Comparison of band gaps across crystals that contain bromine

For 10 crystals that contain bromine, the band gaps were calculated with LDA, using Elk, and the results are collected in the following table. The geometries were taken from an earlier relaxation carried out with r2SCAN. Unlike the other columns, the mean atomic mass is obtained from the formula alone and was not calculated.

```
crystal          structure  band gap (eV)  mean atomic mass (u)
CsSnI2Br            P4/mmm           0.33                117.06
KAgBr2               P-3m1           1.94                 76.69
AuBr             rock salt           0.00                138.44
Cs3YBr6              Fm-3m           3.74                 96.71
KInBr2               P-3m1           2.51                 78.43
LiBr           zinc blende           4.64                 43.42
CaBr2             fluorite           3.60                 66.63
CsPbBr3   cubic perovskite           1.53                115.96
CaBrCl        half-Heusler           4.07                 51.81
CsCaBr3   cubic perovskite           4.07                 82.54
```

- At one end of the range lies LiBr, whose band gap of 4.64 eV is the largest in the table. At the other end lies AuBr, with 0.00 eV.
- On the whole, a larger band gap is accompanied by a lower mean atomic mass, though some exceptions occur.
- The trend does not hold for Cs3YBr6 and KAgBr2: although Cs3YBr6 has the larger band gap of the two (3.74 eV against 1.94 eV), its mean atomic mass of 96.71 u is higher than the 76.69 u of KAgBr2.
- For the 3 crystals that contain calcium, the band gap averages 3.91 eV. The remaining crystals average 2.10 eV.